Below you will find 9 crystals of space group R-3m with their Fermi velocity, formation energy, basal-plane Drude plasma energy and c-axis product of resistivity and mean free path, all of them computed with PBE in Quantum ESPRESSO.

| crystal | mean Fermi velocity (×10⁵ m/s) | formation energy (eV/atom) | basal-plane Drude plasma energy (eV) | c-axis product of resistivity and mean free path (×10⁻¹⁶ Ω m²) |
|---|---|---|---|---|
| Al3Cu | 10.2 | -0.063 | 9.528 | 6.81 |
| In2Ag | 10.8 | 0.055 | 9.022 | 9.95 |
| FePd | 3.6 | 0.003 | 6.717 | 11.51 |
| Zr2CN | 8.0 | -1.391 | 6.452 | 10.83 |
| Al2AsP | 7.1 | -0.274 | 5.581 | 16.37 |
| ZrNbC2 | 6.3 | -0.794 | 5.342 | 9.99 |
| Ti2N | 2.9 | -1.261 | 4.127 | 7.05 |
| Sr2N | 4.6 | -0.558 | 2.954 | 201.03 |
| Ba2N | 2.8 | -0.436 | 2.478 | 126.88 |

The lowest basal-plane Drude plasma energy belongs to Ba2N, at 2.478 eV. The highest belongs to Al3Cu, at 9.528 eV. On the whole, the Fermi velocity tends to be higher where the basal-plane Drude plasma energy is higher. This does not hold for FePd and Al2AsP. Although FePd has a higher basal-plane Drude plasma energy, 6.717 eV against 5.581 eV, its Fermi velocity of 3.6 ×10⁵ m/s is lower than the 7.1 ×10⁵ m/s of Al2AsP. For the 4 crystals that contain nitrogen, the average basal-plane Drude plasma energy is 4.003 eV. For all the others it is 7.238 eV.